Computed electron affinity, ionisation energy and band gap for films with (010) faces

Using HSE06@PBE in GPAW, we calculated the electron affinity, ionisation energy and band gap of 10 films with (010) faces, and the results are listed below. Structure relaxation was done separately, with PBEsol, ahead of the calculations reported here.

```
crystal	crystal structure	film	electron affinity (eV)	ionisation energy (eV)	band gap (eV)
HfGeO4(010)	P2_1/m	5.8 Å	2.83	9.030	6.203
SiGeO4(010)	Pc	7.1 Å	4.44	9.390	4.947
MgZnO2(010)	Pmmn	8.5 Å	2.57	6.560	3.986
Ta2O5(010)	Cmmm	6.5 Å	3.03	6.819	3.791
SiO2(010)	Cc	13.1 Å	4.29	7.862	3.568
Ge2SnC3(010)	Imm2	5.0 Å, H-capped	1.47	4.941	3.469
AlGaInN3(010)	Cm	6.5 Å	3.99	6.325	2.331
Cd3TeSeS(010)	Cm	8.7 Å	3.87	6.156	2.286
Cd2SnO4(010)	Pbam	5.0 Å	4.66	6.892	2.235
Si2Ge3Sn(010)	Imm2	12.1 Å, H-capped	3.31	4.474	1.167
```

In most cases, the crystals with a higher ionisation energy also show a larger band gap. Exceptions exist. For Cd2SnO4(010), the ionisation energy is 6.892 eV and the band gap 2.235 eV, for Ge2SnC3(010) they are 4.941 eV and 3.469 eV, so the ionisation energy of Cd2SnO4(010) is higher while its band gap is smaller. The 6 crystals that contain oxygen have a mean band gap of 4.122 eV. The rest average 2.313 eV.